### Calculated lattice parameter a, density and elastic constant C33 of crystals of space group P-3m1 that contain arsenic

The table below gives the lattice parameter a, density and elastic constant C33 of 10 crystals of space group P-3m1 that contain arsenic. All values were obtained from PET-MAD-S 1.6 calculations carried out in UPET.

```
crystal       a (Å)  density (g/cm³)  C33 (GPa)
Ca2AsF       4.0271            3.034         96
BaSrMg4As4   4.4488            3.963         89
AlIn2AsP2    3.7910            5.499        130
As3Se2S      3.9064            5.599         78
CaCd2As2     4.4062            5.689         89
GaIn2AsP2    3.8143            6.009        122
BaCd2As2     4.5435            6.142         81
BaPb2As2     5.2074            7.109         51
Ag3Bi2AsSe6  4.0779            7.525         73
V3WAs4       3.2644            8.663        332
```

In general, the elastic constant C33 tends to be lower where the lattice parameter a is larger. This tendency is not without exceptions. BaSrMg4As4 has a larger lattice parameter a than As3Se2S (4.4488 Å against 3.9064 Å), yet its elastic constant C33 is higher (89 GPa against 78 GPa). BaCd2As2 and Ag3Bi2AsSe6 likewise run against the trend, since BaCd2As2 has the larger lattice parameter a (4.5435 Å against 4.0779 Å) but a higher elastic constant C33 (81 GPa against 73 GPa). These calculations cannot establish whether every crystal considered here can actually be synthesised. Some are known only as hypothetical structures.